Computed mean nearest-neighbour distance and electron affinity for films with (100) faces

Values for mean nearest-neighbour distance and electron affinity of 17 films with (100) faces come from HSE06 calculations run in the unnamed plane-wave code.

```
crystal            crystal structure    film  mean nearest-neighbour distance (Å)  electron affinity (eV)
Sr2TiO4(100)                  I4/mmm   7.7 Å                                 2.07                   1.057
Sr2ZnCu2S2O2(100)             I4/mmm   4.0 Å                                 2.21                   1.619
BaY2NiO5(100)                   Immm   5.6 Å                                 2.16                   1.678
Zn4CdTe4Se(100)                 Imm2   4.3 Å                                 2.53                   2.892
SrS3(100)                       Aea2   6.7 Å                                 2.29                   3.058
HfO2(100)                     P2_1/c   5.0 Å                                 1.99                   3.147
ZnP2(100)                     Pna2_1  13.8 Å                                 2.23                   3.200
BeAg2SnS4(100)                   I-4   8.4 Å                                 2.21                   3.419
Ca2PtO4(100)                    Pbam   5.7 Å                                 2.06                   3.496
Zn4BeTe2Se3(100)                Imm2   6.1 Å                                 2.41                   3.561
Cd2SiSnP4(100)                   I-4   5.8 Å                                 2.36                   3.611
Sn2Te5(100)                     C2/m  11.7 Å                                 2.84                   3.630
MgAg2GeTe4(100)                I-42m   6.3 Å                                 2.64                   3.752
Ag3AsS4(100)                  Pmn2_1  15.5 Å                                 2.31                   4.220
Pb3O4(100)                      Pbam  10.2 Å                                 2.20                   4.277
Mg2AlAgS4(100)                 I-42m  14.2 Å                                 2.31                   4.439
AlCu2BS4(100)                    I-4  10.1 Å                                 2.03                   4.477
```

Sorting by the mean nearest-neighbour distance does not sort the electron affinity in any clear way. Sn2Te5(100) tops the table in mean nearest-neighbour distance with 2.84 Å, while HfO2(100) sits at the bottom with 1.99 Å.